The table below lists the volume per atom and formation energy of 9 crystals of space group Cc, as calculated with MACE-MPA-0 in MACE.

| crystal | volume per atom (Å³) | formation energy (eV/atom) |
|---|---|---|
| CuAgAsS3 | 20.9 | -0.1459 |
| Cu2GeS3 | 18.7 | -0.3300 |
| Cu2SiS3 | 17.8 | -0.4480 |
| ScAlInN3 | 13.5 | -0.9950 |
| TiSiN2O | 14.4 | -1.7406 |
| ZrSiN2O | 15.6 | -1.7749 |
| HfSiN2O | 15.2 | -1.8944 |
| Ti2N2O | 10.7 | -1.9190 |
| Lu4NbAlO10 | 14.2 | -3.4522 |

- A larger volume per atom is usually accompanied by a higher formation energy in this table.
- An exception is HfSiN2O compared with ScAlInN3. Its volume per atom is larger: 15.2 Å³ versus 13.5 Å³. Its formation energy is lower: -1.8944 eV/atom versus -0.9950 eV/atom.
- Descending one group, as in TiSiN2O 14.4 Å³, ZrSiN2O 15.6 Å³, HfSiN2O 15.2 Å³, the volume per atom neither rises nor falls consistently.